The table below lists elastic constant C13 and volume per atom for 8 crystals that contain nitrogen, calculated with HSE06 in the unnamed code. The mean atomic mass is fixed by the formula and is not an output of the calculations.

```json
[
  {"crystal": "Ti3N (P6_322)", "mean atomic mass (u)": 39, "C13 (GPa)": 100.71, "volume per atom (Å³)": 13.6},
  {"crystal": "Ti3N2 (R-3m)", "mean atomic mass (u)": 34, "C13 (GPa)": 126.22, "volume per atom (Å³)": 11.0},
  {"crystal": "ZrHf3N4 (P4/mmm)", "mean atomic mass (u)": 85, "C13 (GPa)": 126.68, "volume per atom (Å³)": 11.6},
  {"crystal": "VN (WC type)", "mean atomic mass (u)": 32, "C13 (GPa)": 136.41, "volume per atom (Å³)": 8.3},
  {"crystal": "TaCrN (P4/nmm)", "mean atomic mass (u)": 82, "C13 (GPa)": 153.29, "volume per atom (Å³)": 10.9},
  {"crystal": "TiMo3N4 (P-3m1)", "mean atomic mass (u)": 49, "C13 (GPa)": 202.37, "volume per atom (Å³)": 9.7},
  {"crystal": "V6CN2 (P-31m)", "mean atomic mass (u)": 38, "C13 (GPa)": 202.41, "volume per atom (Å³)": 10.2},
  {"crystal": "VMo3N4 (P-3m1)", "mean atomic mass (u)": 49, "C13 (GPa)": 207.57, "volume per atom (Å³)": 9.5}
]
```

On the whole, the elastic constant C13 falls as the volume per atom rises: where the volume per atom is larger, the elastic constant C13 is mostly lower. Compare V6CN2 and VN: volume per atom 10.2 Å³ and 8.3 Å³, elastic constant C13 202.41 GPa and 136.41 GPa. Here the crystal with the larger volume per atom has the higher elastic constant C13, against the trend.

The elastic constant C13 is highest for VMo3N4, with 207.57 GPa, and lowest for Ti3N, with 100.71 GPa. Averaged over the 3 crystals that contain vanadium, the elastic constant C13 is 182.13 GPa. For the rest it is 141.85 GPa.